## Calculated work function and density of states near the Fermi level for films with (010) faces

This entry collects work function and density of states near the Fermi level of 7 films with (010) faces, each obtained with r2SCAN in VASP. Before these calculations, all structures had been relaxed with PBE.

```
crystal,crystal structure,film,work function (eV),DOS within 0.2 eV of the Fermi level (states/eV per atom)
TiPtSiGe(010),Pmc2_1,13.1 Å,4.8,0.617
ScCoSi(010),Pnma,6.0 Å,4.1,0.609
NiIrSi2(010),Pmc2_1,6.0 Å,4.8,0.590
NiSb2(010),Pnnm,12.7 Å,4.6,0.512
Zr2TiNbN4(010),C2/m,6.3 Å,2.9,0.489
ZrHfH4(010),C2/m,3.5 Å,2.6,0.405
Ti5CN4(010),Immm,8.5 Å,3.0,0.361
```

- For the 3 crystals that contain silicon, the mean work function comes to 4.6 eV, while the other crystals give 3.3 eV.
- In general, the density of states near the Fermi level is higher where the work function is larger.
- Compare NiIrSi2(010) with ScCoSi(010): the work function is 4.8 eV against 4.1 eV, while the density of states near the Fermi level is 0.590 states/eV per atom against 0.609 states/eV per atom, so the density of states near the Fermi level of NiIrSi2(010) is lower despite its larger work function.